The table lists 7 crystals of space group Cmc2_1 that contain phosphorus with their volume per atom, lattice parameter c and density. All values were calculated with PBE in GPAW.

```
crystal  volume per atom (Å³)   c (Å)  density (g/cm³)
Ga3AsP2                 22.14  6.5194             4.32
Si2P2O                  19.02  5.9123             2.34
Al3As2P                 22.65  6.5593             3.20
Al3AsP2                 21.76  6.4710             2.77
WP2                     14.93  5.0087             9.11
Al2InP3                 22.52  6.5459             3.22
Al3PN2                  13.31  5.3838             2.91
```

The volume per atom and the lattice parameter c tend to rise together. A larger volume per atom usually comes with a larger lattice parameter c. An exception to the trend: WP2 has a larger volume per atom than Al3PN2 (14.93 Å³ against 13.31 Å³), but a smaller lattice parameter c (5.0087 Å against 5.3838 Å). The 3 crystals that contain arsenic have a mean lattice parameter c of 6.5166 Å. The others have a mean of 5.7127 Å. The lattice parameter c is largest for Al3As2P (6.5593 Å) and smallest for WP2 (5.0087 Å).